Table of volume per atom and density for crystals of space group Fm-3m

The table lists the calculated volume per atom and density of 8 crystals of space group Fm-3m, obtained with PET-OMAD-S in UPET.

```
crystal     volume per atom (Å³)  density (g/cm³)
Rb2ScTlCl6                  32.2            3.260
Cs2TeCl6                    31.6            3.540
Cs2LiLaCl6                  29.7            3.486
Cs2NiF6                     19.3            4.196
Au3Sn                       18.6           15.818
CdAu3                       17.5           16.656
KW3                         17.1           14.307
Cu3Sb                       14.4            8.992
```

Crystals with a higher density tend to have a smaller volume per atom. Against this tendency, Au3Sn has a higher density than Cu3Sb (15.818 g/cm³ and 8.992 g/cm³) and still a larger volume per atom (18.6 Å³ and 14.4 Å³). With a mean atomic mass of 177.4 u against 78.1 u for Cu3Sb, Au3Sn has the higher density even though its volume per atom is larger. In the table, the highest density belongs to CdAu3 (16.656 g/cm³) and the lowest density to Rb2ScTlCl6 (3.260 g/cm³). For the 3 crystals that contain chlorine, the mean density is 3.429 g/cm³, compared with 11.994 g/cm³ for the rest.